# Crystals that contain strontium compared by density and mean nearest-neighbour distance

For 14 crystals that contain strontium, the density and mean nearest-neighbour distance were calculated with PET-OMat-S+D3(BJ) in UPET, and the results are collected below. The mean atomic mass listed here follows from the formula and is not an outcome of the calculations.

```
crystal        structure  density (g/cm³)  mean nearest-neighbour distance (Å)  mean atomic mass (u)
Sr2ZrTiO6         P4/mmm            5.183                                 2.15                    41
BaSrTi2O6           Amm2            5.514                                 2.08                    42
Ba2SrTi3O9            Cm            5.641                                 2.06                    43
SrZrO3              Cmcm            5.408                                 2.20                    45
SrZrO3              Pnma            5.424                                 2.18                    45
Sr2H3I             P-3m1            4.415                                 2.63                    51
Sr2CaGa3Ge3H3         R3            4.919                                 2.11                    54
Sr2TaInO6           C2/m            6.925                                 2.11                    57
SrS            rock salt            3.697                                 3.00                    60
Sr3InN3           P6_3/m            4.905                                 2.33                    60
BaSrO2              R-3m            5.524                                 2.65                    64
SrSe           rock salt            4.601                                 3.11                    83
CsSrICl2            P4mm            3.311                                 3.08                    84
SrAgAs          P6_3/mmc            6.191                                 2.85                    90
```

Among these crystals, Ba2SrTi3O9 has the smallest mean nearest-neighbour distance, 2.06 Å, and SrSe the largest, 3.11 Å. The mean atomic mass and the mean nearest-neighbour distance largely go together: a higher mean atomic mass usually comes with a larger mean nearest-neighbour distance. Not every pair fits, however. Compared with SrZrO3 (Cmcm), Sr2TaInO6 has the higher mean atomic mass, 57 u against 45 u, and still its mean nearest-neighbour distance of 2.11 Å is smaller than the 2.20 Å of SrZrO3 (Cmcm). Another counterexample follows from comparing Sr2CaGa3Ge3H3 with SrZrO3 (Pnma). Although the mean atomic mass of Sr2CaGa3Ge3H3 is higher (54 u against 45 u), the mean nearest-neighbour distance of Sr2CaGa3Ge3H3 is smaller, with 2.11 Å compared with 2.18 Å for SrZrO3 (Pnma).

Whether each of these crystals can be made is not something these calculations can decide, and some of them have so far existed only on paper.